Using VASP with r2SCAN, maximum atomic spin moment and maximum gap near the Fermi level were calculated for 12 point defects in crystals that contain bismuth. The table gives the results. Geometries come from an earlier relaxation with PBE.

```
crystal      crystal structure                                      defect  max. spin moment of an atom (μB)  max. gap near the Fermi level (eV)
BiSbO4                    C2/c                                      25% Pb                              0.24                               2.213
YBi2ClO4                P4/mmm                  Ti-doped, cell of 32 atoms                              0.74                               1.661
Cs2AgBiCl6               Fm-3m                  Ti-doped, cell of 40 atoms                              0.93                               1.587
K2BiSbO6                    R3                  Ge-doped, cell of 40 atoms                              0.15                               1.552
AlFe2BiO6                   R3                  Sn-doped, cell of 40 atoms                              3.98                               1.350
Li2NbBiO6                  R-3                  Sn-doped, cell of 40 atoms                              0.09                               1.298
CdBiS2Br                  C2/m                  Sb-doped, cell of 30 atoms                              0.25                               1.028
ScFeBi2O6                   R3  Bi vacancy (site 2 of 2), cell of 29 atoms                              4.05                               0.933
NaBiS2                    R-3m          S-on-Bi antisite, cell of 28 atoms                              0.30                               0.892
Bi2Sb2Te3S3                  –           Ti-doped, sheet, cell of 20 atoms                              0.80                               0.788
BiSbTe2Se                    –  Bi-on-Se antisite, sheet, cell of 20 atoms                              0.25                               0.440
LuBi2ClO4               P4/mmm           Bi interstitial, cell of 33 atoms                              0.47                               0.343
```

Here the maximum atomic spin moment gives no useful hint about the maximum gap near the Fermi level. The maximum gap near the Fermi level ranges from 0.343 eV for the Bi interstitial in LuBi2ClO4 to 2.213 eV for BiSbO4 with 25% Pb.